## Calculated work function and density of states near the Fermi level of films with (10-10) faces

This entry collects the work function and density of states near the Fermi level of 14 films with (10-10) faces. The values are results of LDA calculations performed with GPAW. All structures used here were first relaxed with PBEsol.

| crystal | crystal structure | film | work function (eV) | DOS within 0.2 eV of the Fermi level (states/eV per atom) |
|---|---|---|---|---|
| Ni3BiAs2(10-10) | – | 9 Å, Bi at the surface | 4.4 | 0.731 |
| NiCu(10-10) | R-3m | 5.7 Å | 5.2 | 1.296 |
| Mg2PtSi(10-10) | – | 7 Å, Mg at the surface | 3.9 | 0.450 |
| Sc2AgAuGe2(10-10) | – | 8 Å, Au at the surface | 4.3 | 0.522 |
| Ta6Nb3P2N7(10-10) | – | 14 Å, P at the surface | 5.1 | 0.357 |
| Sc2CdAgGe2(10-10) | – | 8 Å, Cd at the surface | 4.5 | 0.703 |
| NbMo2(10-10) | – | 12 Å, Mo at the surface | 4.2 | 0.743 |
| HfFeGe(10-10) | P-62m | 5.6 Å | 4.1 | 0.838 |
| Ba4Mg7In(10-10) | – | 11 Å, In at the surface | 2.7 | 0.934 |
| V2C(10-10) | CdI2 type | 12.4 Å | 3.5 | 0.805 |
| Sc2In(10-10) | P6_3/mmc | 8.6 Å | 3.9 | 1.030 |
| FeSe(10-10) | NiAs type | 12.9 Å | 4.9 | 1.176 |
| Sc2ZnAgGe2(10-10) | – | 8 Å, Zn at the surface | 4.2 | 0.771 |
| Y(10-10) | hcp | 15.6 Å | 3.5 | 1.940 |

The values of the density of states near the Fermi level and those of the work function vary independently of one another, as far as this table shows. At the upper end of the range in density of states near the Fermi level stands Y(10-10), with 1.940 states/eV per atom. At the lower end stands Ta6Nb3P2N7(10-10), with 0.357 states/eV per atom.